**Lattice parameter a and band gap of crystals of space group Imm2**

Below, the table shows the lattice parameter a and band gap of 12 crystals of space group Imm2, as we calculate them with revPBE+D3(BJ) in CP2K 2026.2.

```
crystal       a (Å)  band gap (eV)
AlB3N4       2.6315           2.37
AlB2P2N      3.0722           0.00
B3SbP2       3.3138           0.63
B3SbAs2      3.4582           0.90
Al3B2As3P2   3.6084           0.37
Al3Ga2As3P2  3.9226           1.47
Al3As2P      3.9274           1.55
Al2GaAs2P    3.9295           1.57
Zn4CdSe4S    3.9930           1.25
AlGa2As3     3.9966           1.09
Al3In2As3P2  4.0380           1.43
In2Se3       4.0610           0.18
```

The band gap ranges from 0.00 eV for AlB2P2N up to 2.37 eV for AlB3N4. We find no clear connection between the band gap and the lattice parameter a of these crystals.